Results for crystals that contain lutetium, volume per atom and density

This log entry collects the volume per atom and density of 9 crystals that contain lutetium, calculated at the LDA level in VASP. The mean atomic mass follows from the formula alone and is not an output of the runs.

| crystal | structure | volume per atom (Å³) | density (g/cm³) | mean atomic mass (u) |
|---|---|---|---|---|
| LuBi | rock salt | 27.99 | 11.4 | 192.0 |
| LuC2 | I4/mmm | 12.03 | 9.2 | 66.3 |
| LuH2 | P6/mmm | 9.05 | 10.8 | 59.0 |
| LuY | P4/mmm | 27.44 | 8.0 | 131.9 |
| NaLu | P4/mmm | 28.28 | 5.8 | 99.0 |
| LuSc3 | Cu3Au type | 23.19 | 5.5 | 77.5 |
| Lu3Cd | Cu3Au type | 23.95 | 11.0 | 159.3 |
| LuH2 | fluorite | 9.93 | 9.9 | 59.0 |
| LuIO | P4/nmm | 21.42 | 8.2 | 106.0 |

At the top of the range sits NaLu, with a volume per atom of 28.28 Å³. LuH2 (P6/mmm) is at the bottom with 9.05 Å³. Crystals with a larger volume per atom tend to have a higher mean atomic mass as well, though not in every case.

Not every pair follows the tendency. The volume per atom of NaLu is larger than that of Lu3Cd (28.28 Å³ versus 23.95 Å³), while its mean atomic mass of 99.0 u is lower than the 159.3 u of Lu3Cd. With almost equal volume per atom, 27.99 Å³ for LuBi and 28.28 Å³ for NaLu, the two still end up far apart in mean atomic mass, at 192.0 u and 99.0 u.